# Table of films that contain palladium with density of states near the Fermi level, work function, surface energy and mean nearest-neighbour distance

This table holds density of states near the Fermi level, work function, surface energy and mean nearest-neighbour distance of 6 films that contain palladium. None of it is measured. I calculated everything with r2SCAN in the unnamed plane-wave code.

```
crystal	crystal structure	film	DOS within 0.2 eV of the Fermi level (states/eV per atom)	work function (eV)	surface energy (J/m²)	mean nearest-neighbour distance (Å)
BaPdAs(11-20)	P-6m2	6.5 Å	1.0	3.02	0.87	2.741
V4Pd5(001)	I4/mmm	7.4 Å	0.9	4.33	1.97	2.503
ZrPd7As2(100)	I4/mmm	6.1 Å	0.6	4.46	1.36	2.550
TiPdSi2(010)	Pmc2_1	9.5 Å	0.5	4.69	1.36	2.419
NiPdSi2(100)	Pmn2_1	10.2 Å	0.4	4.72	1.64	2.295
PdSi(100)	Pnma	11.1 Å	0.3	4.88	1.67	2.412
```

Ranking by density of states near the Fermi level gives the reverse of the ranking by work function. The 3 crystals that contain silicon have a mean density of states near the Fermi level of 0.4 states/eV per atom. The others average 0.8 states/eV per atom.